Calculated elastic constant C11, lattice parameter a and longitudinal speed of sound of crystals with the Heusler structure that contain ruthenium

We begin with a table of 10 crystals with the Heusler structure that contain ruthenium. It shows the elastic constant C11, lattice parameter a and longitudinal speed of sound of each crystal, calculated in the unnamed code with r2SCAN.

```
crystal  C11 (GPa)  a (Å)  longitudinal speed of sound (km/s)
PaInRu2     238.33   6.65                                 4.3
VRuGe2      261.35   6.10                                 4.7
Al2NiRu     291.62   5.85                                 6.8
FeRu2Sn     318.78   6.18                                 5.8
RuWGe2      323.23   6.13                                 4.6
AlGaRu2     340.99   5.98                                 6.4
AlRu2Mo     356.78   6.08                                 6.4
Al2CoRu     364.02   5.82                                 7.3
TiAlRu2     364.45   6.05                                 6.6
Al2RhRu     402.78   5.95                                 7.0
```

Among these crystals, the elastic constant C11 is highest for Al2RhRu and lowest for PaInRu2, with values of 402.78 GPa and 238.33 GPa respectively. There is a general tendency for the elastic constant C11 to be higher where the longitudinal speed of sound is higher.

The tendency does not hold for every pair. Compare Al2NiRu and AlGaRu2: Al2NiRu has the higher longitudinal speed of sound (6.8 km/s against 6.4 km/s), while its elastic constant C11 is lower (291.62 GPa against 340.99 GPa). If we separate the 6 crystals that contain aluminium from the rest, we find an average elastic constant C11 of 353.44 GPa for this group and 285.42 GPa for the remaining crystals.